The table below lists the ionisation energy and electron affinity of 13 sheets that contain sulfur. All values were calculated with LDA in GPAW. The structures used here come from an earlier relaxation with rev-vdW-DF2.

| crystal | form | ionisation energy (eV) | electron affinity (eV) |
|---|---|---|---|
| MnPtS4 | single layer | 6.280 | 5.925 |
| CrGaS2Br2 | single layer | 5.965 | 5.715 |
| CrSBr | 2 layers | 5.797 | 5.640 |
| PdS2 | 4 layers | 5.185 | 5.062 |
| PtSeS | 2 layers | 5.504 | 5.019 |
| PtS2 | single layer | 6.564 | 4.856 |
| WS2 | 3 layers | 5.458 | 4.291 |
| GeSnS2 | 2 layers | 5.020 | 4.215 |
| GeSnSeS | 2 layers | 4.944 | 4.106 |
| W2SeS3 | 2 layers | 5.131 | 3.898 |
| Sn2SeS | 2 layers | 4.593 | 3.861 |
| SnS | 5 layers | 4.671 | 3.856 |
| GeS | 4 layers | 5.102 | 3.834 |

The electron affinity ranges from 3.834 eV for GeS to 5.925 eV for MnPtS4. On the whole, the crystals with the larger electron affinity are also those with the higher ionisation energy. The tendency does not hold for CrSBr and PtS2. Although the electron affinity is larger for CrSBr, at 5.640 eV compared with 4.856 eV, its ionisation energy of 5.797 eV is lower than the 6.564 eV of PtS2.